**The Young's modulus, bulk modulus and density of crystals that contain platinum**

Listed below are 12 crystals that contain platinum together with their Young's modulus, bulk modulus and density, as calculated in UPET at the PET-OMAD-S level. Bear in mind that the mean atomic mass is a property of the formula alone and not an output of the calculations.

```
crystal             Young's modulus (GPa)  bulk modulus (GPa)  density (g/cm³)  mean atomic mass (u)
PtIr3 (Cu3Au type)                  495.2               326.1             22.5                 192.9
GaPt3 (I4/mcm)                      175.8               221.5             18.5                 163.7
TiPt2Si (Pmc2_1)                    168.6               185.2             13.0                 116.5
Pt2SiGe (Pmc2_1)                    148.6               172.8             13.1                 122.7
TiAlPt2 (P4mm)                      116.0               166.5             12.5                 116.3
ZrPtSi2 (Pmn2_1)                    168.1               162.2              9.2                  85.6
Al3Pt2 (P-3m1)                      197.3               151.6              9.9                  94.2
Ta2Al5Pt (P4/mmm)                   182.1               144.8              9.1                  86.5
Zn3Pt4Sn3 (P2/m)                     99.4               130.5             12.3                 133.3
SrTiGa2Pt2 (Imm2)                    97.0                95.1              9.7                 110.8
LaPt (Cmcm)                          20.2                86.4             11.2                 167.0
PtPb4 (Ccce)                         22.2                43.6             12.5                 204.8
```

There is a tendency, rather than a strict rule, for a higher Young's modulus to accompany a higher bulk modulus. Compare Ta2Al5Pt with Pt2SiGe. The Young's modulus is 182.1 GPa for Ta2Al5Pt and 148.6 GPa for Pt2SiGe, so Ta2Al5Pt has the higher Young's modulus, but its bulk modulus is lower: 144.8 GPa against 172.8 GPa. Al3Pt2 also departs from the pattern when set against TiPt2Si: its Young's modulus is higher (197.3 GPa against 168.6 GPa), yet its bulk modulus is lower (151.6 GPa against 185.2 GPa).